Density of states near the Fermi level and change in volume per atom for a set of point defects in crystals that contain scandium

The following 18 point defects in crystals that contain scandium were calculated with r2SCAN in the unnamed plane-wave code, and the table gives their density of states near the Fermi level and change in volume per atom.

| crystal | crystal structure | defect | DOS within 0.4 eV of the Fermi level (states/eV per atom) | change in volume (%) |
|---|---|---|---|---|
| Sc4Ge3 | I-43d | 16.7% Sn | 0.48 | 3.2 |
| NaSc2AgTe4 | P4/mmm | I-doped, cell of 32 atoms | 0.26 | 1.0 |
| LaScPd6 | P4/mmm | In-doped, cell of 32 atoms | 0.21 | 1.0 |
| ScTaNb2Re2 | Imm2 | 12.5% Zr | 0.50 | 0.8 |
| Sc3InN | Pm-3m | C-doped, cell of 40 atoms | 0.43 | 0.7 |
| ScS | rock salt | 3.7% Se | 0.53 | 0.5 |
| ScAgGe | P-62m | Ga-doped, cell of 54 atoms | 0.22 | 0.0 |
| ScAl | CsCl type | Zr-doped, cell of 32 atoms | 0.47 | 0.0 |
| Y2Sc3N5 | R-3m | 2.86% O | 0.05 | −0.2 |
| Mg2Sc6O | Fm-3m | Li-doped, cell of 36 atoms | 1.05 | −0.3 |
| Sc4Ir7Si6 | Im-3m | Mg-doped, cell of 34 atoms | 0.39 | −0.3 |
| ScAl2 | cubic Laves | Zr-doped, cell of 24 atoms | 0.47 | −0.4 |
| Sc4Co7Ge6 | Im-3m | 8.33% Si | 0.55 | −0.4 |
| ScZrGa2Ge2 | Amm2 | Ti-doped, cell of 36 atoms | 0.40 | −0.9 |
| ScPd6Sb | P4/mmm | Ge-doped, cell of 32 atoms | 0.40 | −1.0 |
| Sc4InN3 | P6_3/mmc | V-doped, cell of 48 atoms | 0.27 | −1.3 |
| Sc2C | CdI2 type | O-doped, cell of 27 atoms | 0.78 | −2.0 |
| ScB2 | P6/mmm | Mn-doped, cell of 24 atoms | 0.27 | −2.5 |

Within this set, the change in volume per atom does not follow the density of states near the Fermi level in any evident way. At the upper end of the change in volume per atom range is Sc4Ge3 with 16.7% Sn with 3.2 %. At the lower end is Mn-doped ScB2 with −2.5 %.